The table below covers 11 crystals that contain copper and gives the density and volume per atom of each. PBE calculations in the unnamed plane-wave code supply every value.

```
crystal               density (g/cm³)  volume per atom (Å³)
Mg2ZnCuS4 (P4mm)                 3.77                 16.83
Ca3Cu2Cl2O4 (I4/mmm)             3.83                 15.07
CuAgAs2Se2 (Pmn2_1)              5.47                 24.23
InCu3O2 (Pmma)                   5.77                 16.18
AlCuTe2 (R-3m)                   6.31                 22.74
AlCu6Sn (Pmm2)                   8.06                 13.56
Ni5CuSn6 (P-3m1)                 8.30                 17.82
CoCu5Sn2 (Pmm2)                  8.98                 14.20
CuAg5Sn2 (Pmm2)                  9.34                 18.68
In6CoCu2Au3 (P2/m)               9.61                 21.11
Zr2CuPt (P4/mmm)                10.07                 18.19
```

- The density varies without any clear dependence on the volume per atom.
- Mean atomic mass (u) divided by volume per atom (Å³) gives density in u/Å³, and the factor 1.6605 turns this into g/cm³.
- Mg2ZnCuS4 shows the lowest density (3.77 g/cm³), while Zr2CuPt shows the highest (10.07 g/cm³).

Volumes from PBE usually come out slightly larger than measured, which makes the densities slightly too low.